The maximum gap near the Fermi level, distance to the site's neighbours and change in volume per atom shown here were calculated for 11 point defects in crystals that contain sulfur with VASP 6.6.1 at the PBE+D3(BJ) level.

| crystal | crystal structure | defect | max. gap near the Fermi level (eV) | mean distance to neighbours (Å) | change in volume (%) |
|---|---|---|---|---|---|
| PtSnS4 | P2/m | In-doped, cell of 24 atoms | 0.484 | 2.6072 | -3.0 |
| MoSeS | P6_3mc | 12.5% I, +1.5% biaxial strain in the (0001) plane | 0.317 | 2.7792 | 1.0 |
| BiSCl | Pnma | Mg-doped, cell of 24 atoms | 1.595 | 2.5851 | -1.5 |
| W2SeS3 | P-3m1 | 5.56% F | 0.515 | 2.3083 | -0.7 |
| WMoS4 | P-3m1 | In-doped, cell of 48 atoms | 0.269 | 2.5309 | 1.7 |
| ReSeS | P-1 | 8.33% Cl | 1.009 | 2.5621 | 0.5 |
| Zr2HfS6 | C2/m | 25% Sb | 0.401 | 2.5935 | 1.5 |
| WSeS | P6_3mc | Nb-doped, cell of 24 atoms | 0.677 | 2.4988 | 0.5 |
| In4Se3S | P3m1 | I-doped, cell of 32 atoms | 0.382 | 2.9782 | 2.6 |
| GaInS2 | P6_3mc | 12.5% Si, +1.5% biaxial strain in the (0001) plane | 0.498 | 2.3191 | -0.5 |
| SnS2 | CdI2 type | 25% Al, −2.4% biaxial strain in the (0001) plane | 0.870 | 2.4339 | -7.3 |

In general, the change in volume per atom decreases as the maximum gap near the Fermi level increases, though not in every case. Compare ReSeS with 8.33% Cl and In-doped PtSnS4. With 1.009 eV, the maximum gap near the Fermi level of ReSeS with 8.33% Cl is larger than the 0.484 eV of In-doped PtSnS4, yet its change in volume per atom, 0.5 %, is larger than -3.0 %.